# Calculated bulk modulus, shear modulus and formation energy for crystals of space group Amm2

SevenNet-l3i5 calculations with SevenNet were performed for 13 crystals of space group Amm2, and the resulting bulk modulus, shear modulus and formation energy are given in the table.

| crystal | bulk modulus (GPa) | shear modulus (GPa) | formation energy (eV/atom) |
|---|---|---|---|
| HfCo3Ir3As4 | 209.9 | 42.40 | -0.3620 |
| In4SbP3 | 45.6 | 25.16 | -0.1696 |
| TiV3Mn4B4 | 260.8 | 120.13 | -0.5274 |
| TaSbO5 | 177.5 | 65.03 | -2.0157 |
| MgZnGe4O10 | 161.9 | 65.89 | -1.6879 |
| TiAl4W | 129.0 | 46.06 | -0.2730 |
| Zn3CdO4 | 108.1 | 26.18 | -1.2837 |
| ZrHf3N2 | 176.1 | 57.36 | -1.2730 |
| Co4NiRu3 | 224.3 | 79.02 | 0.1224 |
| Zn2Cd2Te2SeS | 46.4 | 16.70 | -0.5451 |
| ZnCdHg2S4 | 52.7 | 15.90 | -0.4138 |
| Ba2TiPbO6 | 90.2 | 57.52 | -2.3917 |
| Fe7NiB4 | 221.7 | 106.48 | -0.3399 |

With 0.1224 eV/atom, the formation energy of Co4NiRu3 is the highest in the set. The lowest formation energy, -2.3917 eV/atom, is calculated for Ba2TiPbO6. The bulk modulus and the formation energy of the listed crystals do not appear to be correlated in any clear way. When the crystals are divided according to whether they contain oxygen, mean formation energies of -1.8447 eV/atom (for the 4 that do) and -0.4202 eV/atom (for the others) are obtained.